## Point defects in crystals that contain lanthanum and their change in volume per atom and distance to the site's neighbours

The change in volume per atom and distance to the site's neighbours of 7 point defects in crystals that contain lanthanum follow. They were calculated with UPET 0.3.1, using PET-OMat-S+D3(BJ).

```
crystal    crystal structure                      defect  change in volume (%)  mean distance to neighbours (Å)
LaBiTe2O              P4/nmm  Se-doped, cell of 30 atoms                −0.940                           2.6609
La4Te3S3                 R3m  Sb-doped, cell of 30 atoms                −1.054                           3.1897
LaNbO4                  C2/c   Y-doped, cell of 24 atoms                −3.173                           2.3919
La2Br3Cl3                 Pm                    8.33% Se                 0.966                           3.3598
CaLa2RuO6                R-3  Ga-doped, cell of 40 atoms                −0.021                           2.0188
LaGaS2O                 Pbcm   P-doped, cell of 40 atoms                 3.455                           2.2076
La2GeI2                 R-3m                      25% Te                −1.258                           3.1150
```

The distance to the site's neighbours ranges from 2.0188 Å for Ga-doped CaLa2RuO6 to 3.3598 Å for La2Br3Cl3 with 8.33% Se. In this table the distance to the site's neighbours and the change in volume per atom show no clear relation.